Crystals that contain silicon: isotopically pure lattice thermal conductivities at 300 K

Below are the isotopically pure lattice thermal conductivities at 300 K of 11 crystals that contain silicon. They come from PET-OMAD-S calculations in UPET. The mean atomic mass comes from the chemical formula, not from the calculations.

```
crystal,structure,mean atomic mass (u),"lattice thermal conductivity at 300 K, single isotopes (W/(m K))"
CaLi2SiO4,I-42m,18,6.66
SiC,R3m,20,442.99
SiC,P3m1,20,339.91
Si9Sn,I-4,37,23.94
Si7Sn,Amm2,39,33.29
FeSi,P2_13,42,15.64
SiSn3O8,Cmmm,43,23.52
ZnCu2SiS4,I-4,44,7.73
Si9Pb,Imm2,46,20.61
Si3Sn,R3m,51,39.17
HfPdSi,half-Heusler,104,36.94
```

SiC (R3m) has the highest isotopically pure lattice thermal conductivity at 300 K, 442.99 W/(m K). CaLi2SiO4 has the lowest isotopically pure lattice thermal conductivity at 300 K, 6.66 W/(m K). No clear trend connects the isotopically pure lattice thermal conductivity at 300 K with the mean atomic mass in this set.